For 6 sheets that contain sulfur, the minimum direct gap and mean nearest-neighbour distance given here were calculated with revPBE+D3(BJ), using SIESTA.

```
crystal             form  minimum direct gap (eV)  mean nearest-neighbour distance (Å)
In2SeS      single layer                     1.92                               2.6249
SnSeS           2 layers                     1.30                               2.6614
Sn4TeSe4S3  single layer                     0.80                               2.6958
BiSbTe2S    single layer                     1.06                               2.9433
Ga2SeS      single layer                     2.47                               2.4337
InSbTe2S    single layer                     0.85                               2.8662
```

In general, a larger minimum direct gap goes together with a smaller mean nearest-neighbour distance in this set, although the relation is not strict. One departure from this pattern concerns BiSbTe2S and Sn4TeSe4S3. The minimum direct gap of BiSbTe2S is larger (1.06 eV against 0.80 eV), while its mean nearest-neighbour distance is larger (2.9433 Å against 2.6958 Å).